Below are the change in volume per atom and distance to the site's neighbours of 16 point defects in crystals that contain zirconium. They were calculated with SevenNet 0.13.0, using SevenNet-0.

```
crystal     crystal structure                      defect  change in volume (%)  mean distance to neighbours (Å)
ScZrAgSe4                Imma  Al-doped, cell of 28 atoms                -1.205                            2.609
ZrHfC2                   R-3m   F-doped, cell of 28 atoms                 0.540                            2.479
ZrTiO4                 Pmc2_1   S-doped, cell of 24 atoms                -3.050                            2.472
Zr2SN2               P6_3/mmc   P-doped, cell of 40 atoms                 0.076                            2.985
ZrSnTe                 P4/nmm  Hf-doped, cell of 24 atoms                -0.259                            3.077
ZrHf3N4                 Pm-3m   O-doped, cell of 32 atoms                 0.425                            2.387
Rb2Zr3OF12               R-3m  Cs-doped, cell of 36 atoms                 1.849                            3.000
ZrTiN2                   R-3m                       25% V                -1.009                            2.156
Zr2Hf3N5                 R-3m  Sc-doped, cell of 30 atoms                -0.618                            2.280
ZrTaC2                   R-3m                       25% W                -0.665                            2.247
Sr2ZrTiO6                I4/m                     8.33% N                 1.440                            2.039
Zr5Pb3               P6_3/mcm                      10% Hf                -0.424                            3.025
ZrTiF6                  Fm-3m  Sc-doped, cell of 32 atoms                -1.873                            2.057
K2ZrWO6                P4/mmm                     16.7% N                 0.599                            2.044
ZrHfCN                    R3m                       25% O                 0.113                            2.369
ZrHf2TiO8                  Pm  In-doped, cell of 24 atoms                 1.898                            2.266
```

In these results, distance to the site's neighbours and change in volume per atom did not appear to be related in any clear way. F-doped ZrHfC2 and S-doped ZrTiO4 had nearly the same distance to the site's neighbours (2.479 Å and 2.472 Å), but their change in volume per atom differed clearly (0.540 % against -3.050 %).